# Crystals of space group P3m1: computed band gap, lattice parameter a and density

We calculated band gap, lattice parameter a and density for 8 crystals of space group P3m1 with BLYP in SIESTA, and the results are collected in the table below. The average atomic mass needs no calculation of this kind, since the formula fixes it.

```json
[
  {"crystal": "AlB2PN2", "mean atomic mass (u)": 17.93, "band gap (eV)": 0.586, "a (Å)": 3.05, "density (g/cm³)": 2.9},
  {"crystal": "Al2PN", "mean atomic mass (u)": 24.74, "band gap (eV)": 0.000, "a (Å)": 3.55, "density (g/cm³)": 2.6},
  {"crystal": "MgTiN2", "mean atomic mass (u)": 25.05, "band gap (eV)": 1.501, "a (Å)": 3.13, "density (g/cm³)": 3.6},
  {"crystal": "ScGaN2", "mean atomic mass (u)": 35.67, "band gap (eV)": 1.956, "a (Å)": 3.43, "density (g/cm³)": 4.3},
  {"crystal": "MgZrN2", "mean atomic mass (u)": 35.89, "band gap (eV)": 2.206, "a (Å)": 3.34, "density (g/cm³)": 4.5},
  {"crystal": "Mg2SeS", "mean atomic mass (u)": 39.91, "band gap (eV)": 2.786, "a (Å)": 4.22, "density (g/cm³)": 2.5},
  {"crystal": "Al3NiCu", "mean atomic mass (u)": 40.64, "band gap (eV)": 0.000, "a (Å)": 4.16, "density (g/cm³)": 4.5},
  {"crystal": "MgCdS2", "mean atomic mass (u)": 50.21, "band gap (eV)": 1.833, "a (Å)": 4.20, "density (g/cm³)": 3.2}
]
```

For lattice parameter a, the range runs from 3.05 Å for AlB2PN2 up to 4.22 Å for Mg2SeS. In most cases a higher mean atomic mass goes along with a larger lattice parameter a. MgZrN2 and Al2PN are a case where it does not hold. MgZrN2 has 35.89 u for mean atomic mass and Al2PN has 24.74 u, yet the lattice parameter a of MgZrN2 is smaller, at 3.34 Å against 3.55 Å. Taking the 5 crystals that contain nitrogen as one group, their mean lattice parameter a is 3.30 Å, while the rest of the table averages 4.19 Å.

BLYP usually gives volumes slightly larger than measured, so densities come out slightly too low.